# Calculated mean nearest-neighbour distance, Poisson's ratio and Young's modulus of crystals of space group Cmmm that contain oxygen

The mean nearest-neighbour distance, Poisson's ratio and Young's modulus given here for 9 crystals of space group Cmmm that contain oxygen are calculated values, obtained with HSE06 in the unnamed plane-wave code.

| crystal | mean nearest-neighbour distance (Å) | Poisson's ratio | Young's modulus (GPa) |
|---|---|---|---|
| La4TeSO4 | 2.59 | 0.330 | 75.7 |
| HfSnO4 | 2.07 | 0.292 | 272.4 |
| LaWO4 | 2.02 | 0.356 | 152.0 |
| InWO4 | 1.97 | 0.318 | 240.2 |
| InMoO4 | 1.97 | 0.312 | 240.7 |
| ScWO4 | 1.96 | 0.308 | 261.2 |
| VSnO4 | 1.94 | 0.284 | 315.6 |
| GaMoO4 | 1.93 | 0.283 | 321.6 |
| AlMoO4 | 1.89 | 0.254 | 382.9 |

A higher Young's modulus is in general accompanied by a smaller mean nearest-neighbour distance. An exception is formed by HfSnO4 and InWO4: HfSnO4 has the higher Young's modulus (272.4 GPa against 240.2 GPa), yet its mean nearest-neighbour distance is larger (2.07 Å against 1.97 Å). A steady rise of the mean nearest-neighbour distance is found along the series AlMoO4 1.89 Å, GaMoO4 1.93 Å, InMoO4 1.97 Å, where only one element changes down a group. The largest mean nearest-neighbour distance in the table is found for La4TeSO4 (2.59 Å), the smallest for AlMoO4 (1.89 Å).